Below are 10 crystals that contain zinc. The volume per atom, density and lattice thermal conductivity at 300 K shown for them are PET-OMat-S+D3(BJ) results from UPET 0.3.1. The mean atomic mass needs no calculation of this kind. You can read it off the formula.

| crystal | mean atomic mass (u) | volume per atom (Å³) | density (g/cm³) | lattice thermal conductivity at 300 K (W/(m K)) |
|---|---|---|---|---|
| ZnAl2S4 (spinel) | 35.37 | 17.69 | 3.320 | 13.08 |
| ZnO (zinc blende) | 40.69 | 12.13 | 5.572 | 54.15 |
| ZnS (R3m) | 48.72 | 19.47 | 4.156 | 33.53 |
| ZnSnN2 (I-42d) | 53.03 | 13.61 | 6.469 | 45.55 |
| MgZn2Se2S (Imm2) | 57.51 | 22.55 | 4.236 | 11.09 |
| Zn3TeS2 (P3m1) | 64.64 | 22.22 | 4.831 | 7.93 |
| Zn2TeSe (I-42d) | 84.33 | 25.32 | 5.530 | 10.02 |
| Zn2HgSe2S (Imm2) | 86.89 | 23.65 | 6.102 | 2.23 |
| MgZn3Te4 (P-43m) | 91.36 | 29.37 | 5.165 | 10.69 |
| Zn3CdTe4 (Pmm2) | 102.37 | 29.68 | 5.727 | 6.53 |

In the table, Zn3CdTe4 has the largest volume per atom. That value is 29.68 Å³. At the other end sits ZnO, with 12.13 Å³. Now compare the volume per atom with the mean atomic mass. Crystals whose volume per atom is larger mostly have a higher mean atomic mass too. This is a tendency, not a strict rule. Not every pair follows this. For ZnAl2S4, the volume per atom is 17.69 Å³, above the 12.13 Å³ of ZnO. But the mean atomic mass of ZnAl2S4 is 35.37 u, which is lower than the 40.69 u of ZnO. Now split the table. 4 crystals contain tellurium. Their mean volume per atom is 26.65 Å³. The others average 18.18 Å³.